Mean nearest-neighbour distances for a set of crystals that contain gold

Here are 20 crystals that contain gold with their mean nearest-neighbour distances. None of these numbers were measured. They come from PBE calculations run in Quantum ESPRESSO 7.5. Unlike the other values, the mean atomic mass is fixed by the formula alone.

| crystal | mean atomic mass (u) | mean nearest-neighbour distance (Å) |
|---|---|---|
| AgAu4 (R-3m) | 179.2 | 2.916 |
| LuInAu2 (Heusler) | 170.9 | 2.994 |
| ZnAu3 (P-6m2) | 164.1 | 2.771 |
| Cd2NiAuPb2 (F222) | 149.1 | 2.877 |
| AuSn2 (fluorite) | 144.8 | 2.947 |
| BaAu2Se2 (I4/mmm) | 137.8 | 2.933 |
| FeNiAu2 (P4/mmm) | 127.1 | 2.721 |
| ZrAu2PbSe4 (Imm2) | 126.0 | 2.656 |
| ScAuSn (half-Heusler) | 120.2 | 2.819 |
| Cu3Ag3Au2Sn4 (P2/m) | 115.3 | 2.712 |
| K2AlAuI6 (P4/mmm) | 106.4 | 3.035 |
| ScAuGe (P4_222) | 104.9 | 2.775 |
| Mn2Au (I4/mmm) | 102.3 | 2.714 |
| Cs2Au2Br3Cl3 (Fmm2) | 100.6 | 2.708 |
| BaAu2PbO4 (C2/m) | 100.3 | 2.114 |
| Au2O3 (Fdd2) | 88.4 | 2.004 |
| Cs2AuPtO6 (Fm-3m) | 75.4 | 2.210 |
| Au2SbAsO8 (C2) | 59.9 | 1.868 |
| Na2YAuCl6 (Fm-3m) | 54.5 | 2.858 |
| ScTi2AuO6 (I-42m) | 43.4 | 2.053 |

At the top for mean nearest-neighbour distance stands K2AlAuI6, with 3.035 Å. At the bottom stands Au2SbAsO8, with 1.868 Å. Crystals with a larger mean nearest-neighbour distance mostly have a higher mean atomic mass as well. The rule is not strict, though. Not every crystal fits. K2AlAuI6 has a larger mean nearest-neighbour distance than ZnAu3, 3.035 Å against 2.771 Å. Yet its mean atomic mass is lower, 106.4 u against 164.1 u.